### Table of maximum zone-centre phonon frequency without LO shift, minimum optical phonon frequency and band gap for crystals that contain oxygen

For 12 crystals that contain oxygen I ran r2SCAN calculations in the unnamed plane-wave code. The table shows the resulting maximum zone-centre phonon frequency without LO shift, minimum optical phonon frequency and band gap. The mean atomic mass column comes straight from the chemical formula, not from the calculations.

```
crystal,"max. phonon at Γ, no LO shift (cm⁻¹)",min. optical phonon at Γ (cm⁻¹),mean atomic mass (u),band gap (eV)
PtO (P4_2/mmc),641,136,106,0.000
SnPb3O4 (I4mm),503,67,101,1.349
Hf3GeO8 (P-43m),761,104,61,4.896
Ba2HfTiO6 (Fm-3m),786,123,60,2.899
CdSnO3 (R32),641,82,56,1.180
Sr2ZrHfO6 (I4/m),819,-79,54,4.436
Lu2Si2O7 (P2_1/m),1059,84,47,5.703
B3BiO6 (C2),1477,134,34,4.420
Li3TaO4 (Pmn2_1),848,92,33,6.038
TiGeO4 (Pmc2_1),904,93,31,3.168
AlGaO3 (R-3c),732,-176,29,3.843
MgH2SO5 (C2/c),3329,63,15,6.448
```

The band gap ranges from 0.000 eV for PtO up to 6.448 eV for MgH2SO5. Crystals with a higher maximum zone-centre phonon frequency without LO shift mostly have a larger band gap as well, though not in every case. One case that doesn't fit is TiGeO4 compared with Hf3GeO8. The maximum zone-centre phonon frequency without LO shift of TiGeO4 is 904 cm⁻¹ and that of Hf3GeO8 is 761 cm⁻¹, but the band gap of TiGeO4 (3.168 eV) is smaller than the 4.896 eV of Hf3GeO8. B3BiO6 and Li3TaO4 break the trend as well. B3BiO6 has the higher maximum zone-centre phonon frequency without LO shift of the two (1477 cm⁻¹ vs. 848 cm⁻¹), but its band gap of 4.420 eV is smaller than the 6.038 eV I get for Li3TaO4. The negative values in the phonon table are imaginary frequencies, written with a minus sign by convention. They tell me the structure is unstable in this form.